### Results for point defects in crystals that contain copper: distance to the site's neighbours, density of states near the Fermi level and change in volume per atom

The calculations used r2SCAN as implemented in VASP. They were carried out for 9 point defects in crystals that contain copper. The table gives the resulting distance to the site's neighbours, density of states near the Fermi level and change in volume per atom.

```json
[
  {"crystal": "YCuAsP", "crystal structure": "P4/nmm", "defect": "Zr-doped, cell of 32 atoms", "mean distance to neighbours (Å)": 2.9706, "DOS within 0.4 eV of the Fermi level (states/eV per atom)": 0.17, "change in volume (%)": -1.4},
  {"crystal": "CuAu5Sn6", "crystal structure": "R-3", "defect": "20% Zn", "mean distance to neighbours (Å)": 2.8117, "DOS within 0.4 eV of the Fermi level (states/eV per atom)": 0.35, "change in volume (%)": -1.0},
  {"crystal": "CuIrMo6", "crystal structure": "P4/mmm", "defect": "16.7% W", "mean distance to neighbours (Å)": 2.7886, "DOS within 0.4 eV of the Fermi level (states/eV per atom)": 0.76, "change in volume (%)": 0.3},
  {"crystal": "Cu2AgPt", "crystal structure": "Pmm2", "defect": "12.5% Mn", "mean distance to neighbours (Å)": 2.7087, "DOS within 0.4 eV of the Fermi level (states/eV per atom)": 0.32, "change in volume (%)": 1.4},
  {"crystal": "Al3Cu2", "crystal structure": "P-3m1", "defect": "Ge-doped, cell of 30 atoms", "mean distance to neighbours (Å)": 2.5263, "DOS within 0.4 eV of the Fermi level (states/eV per atom)": 0.25, "change in volume (%)": 0.8},
  {"crystal": "Cu2AgSn", "crystal structure": "P-6m2", "defect": "Ge-doped, cell of 32 atoms", "mean distance to neighbours (Å)": 2.5022, "DOS within 0.4 eV of the Fermi level (states/eV per atom)": 0.40, "change in volume (%)": -1.3},
  {"crystal": "ZnCuSe2", "crystal structure": "R3m", "defect": "25% P", "mean distance to neighbours (Å)": 2.3205, "DOS within 0.4 eV of the Fermi level (states/eV per atom)": 0.52, "change in volume (%)": -3.7},
  {"crystal": "ZnCuO2", "crystal structure": "P3m1", "defect": "11.1% Ga", "mean distance to neighbours (Å)": 1.8645, "DOS within 0.4 eV of the Fermi level (states/eV per atom)": 0.66, "change in volume (%)": 0.4},
  {"crystal": "BaCuO2", "crystal structure": "Cmcm", "defect": "6.25% N", "mean distance to neighbours (Å)": 1.8491, "DOS within 0.4 eV of the Fermi level (states/eV per atom)": 0.27, "change in volume (%)": 0.5}
]
```

Cu2AgPt with 12.5% Mn has the largest change in volume per atom of the table, 1.4 %. ZnCuSe2 with 25% P has the smallest, -3.7 %. In this table, the distance to the site's neighbours does not follow the change in volume per atom in any clear way.